Numerical experiment: net spin moment per atom, mean nearest-neighbour distance and density of crystals that contain barium

PBEsol calculations in VASP 6.6.1 supplied the net spin moment per atom, mean nearest-neighbour distance and density of the 9 crystals that contain barium in the following table.

```
crystal        structure  net moment per atom (μB)  mean nearest-neighbour distance (Å)  density (g/cm³)
BaHfCoO4            I4mm                       0.2                               2.0482              8.1
Ba2HfVS6           P-3m1                       0.0                               2.5753              5.2
Ba3EuSi8            Cmmm                       0.6                               2.6812              4.7
Ba2Sc2MnO6        I4/mmm                       0.3                               2.0718              5.3
Ba2TiRuO6           Pmm2                       0.0                               2.1410              6.9
BaMnPF            P4/nmm                       0.3                               2.4215              5.5
BaEuNi4P4           C2/m                       0.7                               2.3992              6.5
BaEuSn2O6         P4/mmm                       0.7                               2.2210              7.4
Ba4TiRuSn2O12     I4/mmm                       0.1                               2.1679              7.0
```

On the whole, the density is lower where the mean nearest-neighbour distance is larger. A departure from this is found for BaEuSn2O6 and Ba2Sc2MnO6. Although the mean nearest-neighbour distance of BaEuSn2O6 is larger (2.2210 Å versus 2.0718 Å), its density is higher (7.4 g/cm³ versus 5.3 g/cm³). For BaHfCoO4 and Ba2Sc2MnO6 the mean nearest-neighbour distance is nearly equal (2.0482 Å, 2.0718 Å), while the density differs markedly (8.1 g/cm³, 5.3 g/cm³). No crystal in the table exceeds Ba3EuSi8 in mean nearest-neighbour distance (2.6812 Å), and none falls below BaHfCoO4 (2.0482 Å).